Crystals that contain selenium: transverse speed of sound, Young's modulus and Poisson's ratio

The table below lists the transverse speed of sound, Young's modulus and Poisson's ratio of 8 crystals that contain selenium, all calculated with bond-order in LAMMPS.

| crystal | structure | transverse speed of sound (km/s) | Young's modulus (GPa) | Poisson's ratio |
|---|---|---|---|---|
| Cd4Te3Se | P-43m | 1.739 | 46.4 | 0.3090 |
| Cd2TeSe | P-4m2 | 1.792 | 49.3 | 0.3116 |
| Cd5Te4Se | R3m | 1.694 | 44.1 | 0.3130 |
| Cd2TeSe | Pmn2_1 | 1.769 | 48.2 | 0.3150 |
| Cd2TeSe | P3m1 | 1.751 | 47.2 | 0.3187 |
| Cd2TeSe | R3m | 1.737 | 46.6 | 0.3224 |
| Cd4TeSe3 | P-43m | 1.674 | 43.2 | 0.3276 |
| CdSe | zinc blende | 1.793 | 49.7 | 0.3423 |

On the whole, crystals with a higher Young's modulus also have a higher transverse speed of sound. The tendency is not without exceptions. It does not hold for Cd2TeSe (R3m) against Cd4Te3Se: Young's modulus 46.6 GPa against 46.4 GPa, but transverse speed of sound 1.737 km/s against 1.739 km/s, so the transverse speed of sound of Cd2TeSe (R3m) is lower.